### Elastic constant C12, elastic constant C33 and shear modulus of crystals of two elements

All values of elastic constant C12, elastic constant C33 and shear modulus in this table come from PET-OMat-S calculations performed with UPET 0.3.1 on 9 crystals of two elements.

| crystal | structure | C12 (GPa) | C33 (GPa) | shear modulus (GPa) |
|---|---|---|---|---|
| YbPt5 | P6/mmm | 144.84 | 353.1 | 75.5 |
| CoPt | WC type | 144.30 | 329.9 | 91.3 |
| TaC | P6_3mc | 184.26 | 272.3 | 55.3 |
| CoCu2 | I4/mmm | 78.61 | 201.6 | 54.7 |
| LuPd2 | I4/mmm | 107.21 | 168.0 | 24.7 |
| ZnPd | P4/mmm | 90.82 | 167.5 | 51.3 |
| Si5Sn | I-4m2 | 29.40 | 121.1 | 47.0 |
| Ge13Pb3 | P3m1 | 29.64 | 93.0 | 25.1 |
| HgS | wurtzite | 42.43 | 84.3 | 16.0 |

There is a general tendency for the elastic constant C12 to be higher where the elastic constant C33 is higher. This does not hold for Si5Sn compared with HgS. With a higher elastic constant C33, 121.1 GPa versus 84.3 GPa, Si5Sn nonetheless has a lower elastic constant C12, 29.40 GPa versus 42.43 GPa. Of all entries, Si5Sn has the lowest elastic constant C12 at 29.40 GPa, whereas TaC reaches 184.26 GPa, the highest elastic constant C12 listed.